This table summarises the mean nearest-neighbour distance and surface energy of 13 films with (110) faces. Each value comes from an MEAM calculation run in LAMMPS.

\begin{tabular}{lrrrr}
\hline
crystal & crystal structure & film & mean nearest-neighbour distance (Å) & surface energy (J/m²) \\
\hline
Ir(110) & fcc & 8.1 Å & 2.7106 & 3.06 \\
FeCo(110) & CsCl type & 10.1 Å & 2.4434 & 2.48 \\
Fe5Co2(110) & C2/m & 7.7 Å & 2.4037 & 2.42 \\
FeCo3(110) & P4/mmm & 5.3 Å & 2.4233 & 2.28 \\
Ti(110) & fcc & 7.2 Å & 2.8098 & 2.27 \\
Pt(110) & fcc & 5.6 Å & 2.6676 & 2.23 \\
Nb(110) & bcc & 4.6 Å & 2.5583 & 2.16 \\
AlFe3(110) & Fm-3m & 4.0 Å & 2.4946 & 2.08 \\
Co5Pd(110) & P4/mmm & 3.6 Å & 2.3370 & 2.02 \\
AlPt(110) & CsCl type & 13.0 Å & 2.6192 & 1.85 \\
MnCoNi2(110) & F-43m & 4.0 Å & 2.4030 & 1.65 \\
AlCoNi(110) & half-Heusler & 7.8 Å & 2.3841 & 1.03 \\
Li(110) & fcc & 10.7 Å & 3.0393 & 0.43 \\
\hline
\end{tabular}

Sorting by mean nearest-neighbour distance does not bring the surface energy into any recognisable order.